Point defects in crystals that contain aluminium: distance to the site's neighbours and change in volume per atom

For 16 point defects in crystals that contain aluminium, we calculated the distance to the site's neighbours and change in volume per atom. The calculations used MACE-MPA-0 and were carried out in MACE.

```json
[
  {"crystal": "InAlSb2", "crystal structure": "P3m1", "defect": "Se-doped, cell of 36 atoms", "mean distance to neighbours (Å)": 2.7278, "change in volume (%)": -0.6},
  {"crystal": "Al2GaIn2Sb5", "crystal structure": "Imm2", "defect": "10% Sn", "mean distance to neighbours (Å)": 2.7057, "change in volume (%)": 0.5},
  {"crystal": "ScAlGaN3", "crystal structure": "P3m1", "defect": "16.7% S", "mean distance to neighbours (Å)": 2.4334, "change in volume (%)": 13.0},
  {"crystal": "YSc3AlN5", "crystal structure": "Cm", "defect": "Mg-doped, cell of 30 atoms", "mean distance to neighbours (Å)": 2.3371, "change in volume (%)": 0.5},
  {"crystal": "MgAlInO4", "crystal structure": "Imma", "defect": "Hg-doped, cell of 28 atoms", "mean distance to neighbours (Å)": 2.2812, "change in volume (%)": 1.7},
  {"crystal": "Al2O3", "crystal structure": "C2/m", "defect": "N-doped, cell of 30 atoms", "mean distance to neighbours (Å)": 1.8252, "change in volume (%)": 0.7},
  {"crystal": "Na3AlP2", "crystal structure": "Ibam", "defect": "Si-doped, cell of 24 atoms", "mean distance to neighbours (Å)": 2.5566, "change in volume (%)": 1.2},
  {"crystal": "Ga3AlN4", "crystal structure": "P3m1", "defect": "Se-doped, cell of 32 atoms", "mean distance to neighbours (Å)": 2.3006, "change in volume (%)": 4.6},
  {"crystal": "AlGaIn2O6", "crystal structure": "P-6m2", "defect": "Pb-doped, cell of 30 atoms", "mean distance to neighbours (Å)": 2.3003, "change in volume (%)": 1.7},
  {"crystal": "MnAlGe", "crystal structure": "P4/nmm", "defect": "25% Si", "mean distance to neighbours (Å)": 2.5898, "change in volume (%)": -1.3},
  {"crystal": "TiAl3", "crystal structure": "Cu3Au type", "defect": "Nb-doped, cell of 32 atoms", "mean distance to neighbours (Å)": 2.8140, "change in volume (%)": 0.2},
  {"crystal": "Nb2AlC", "crystal structure": "P6_3/mmc", "defect": "Zn-doped, cell of 32 atoms", "mean distance to neighbours (Å)": 3.0119, "change in volume (%)": 0.1},
  {"crystal": "AlGaAg2S4", "crystal structure": "I-4", "defect": "Cd-doped, cell of 40 atoms", "mean distance to neighbours (Å)": 2.5436, "change in volume (%)": 1.6},
  {"crystal": "TaNb3Al12", "crystal structure": "P2/m", "defect": "Ga-doped, cell of 32 atoms", "mean distance to neighbours (Å)": 2.8003, "change in volume (%)": -0.1},
  {"crystal": "Al3PN2", "crystal structure": "P3m1", "defect": "O-doped, cell of 24 atoms", "mean distance to neighbours (Å)": 2.0558, "change in volume (%)": 1.3},
  {"crystal": "Al2In5Sb3As4", "crystal structure": "R3m", "defect": "Ga-doped, cell of 42 atoms", "mean distance to neighbours (Å)": 2.6835, "change in volume (%)": 0.3}
]
```

ScAlGaN3 with 16.7% S has the largest change in volume per atom in the table. The smallest belongs to MnAlGe with 25% Si. Look down the table, and a pattern appears. A larger distance to the site's neighbours generally goes with a smaller change in volume per atom.

ScAlGaN3 with 16.7% S and N-doped Al2O3 go against this tendency. ScAlGaN3 with 16.7% S has the larger distance to the site's neighbours, 2.4334 Å against 1.8252 Å. Yet its change in volume per atom is larger, 13.0 % against 0.7 %. Split the table in two. The 4 crystals that contain nitrogen average 4.8 % in change in volume per atom, and the remaining ones average 0.5 %.